We begin with a table of 17 crystals of two elements and their volume per atom and formation energy. The values come from calculations with PBEsol, carried out in VASP.

```
crystal  structure  volume per atom (Å³)  formation energy (eV/atom)
CdPd2     P6_3/mmc                 16.75                     -0.1417
Nb3Ir        Pm-3n                 16.67                     -0.4383
Th2Al       I4/mcm                 27.14                     -0.2258
Ru3Sb4        C2/m                 19.55                     -0.1185
CoPt2       I4/mmm                 13.64                     -0.0891
Cu2Rh         Immm                 12.24                      0.1045
Ta3Sn        Pm-3n                 18.23                     -0.0815
Ag3Sn4        Amm2                 22.21                      0.0331
Co3Ni       P4/mmm                 10.36                      0.0082
MnSi         P2_13                 11.18                     -0.5748
Fe4Co         Fmmm                 10.90                      0.0108
CoNi       WC type                 10.37                      0.0031
ZrHf       WC type                 22.01                      0.0002
TiGe      P6_3/mmc                 20.85                     -0.1565
AgAu          Pmmn                 16.78                     -0.0426
CoPd3     P6_3/mmc                 13.74                      0.0633
Al4O5         Cmcm                 10.31                     -2.6520
```

If we compare the formation energy with the volume per atom, no clear pattern appears in this set of crystals.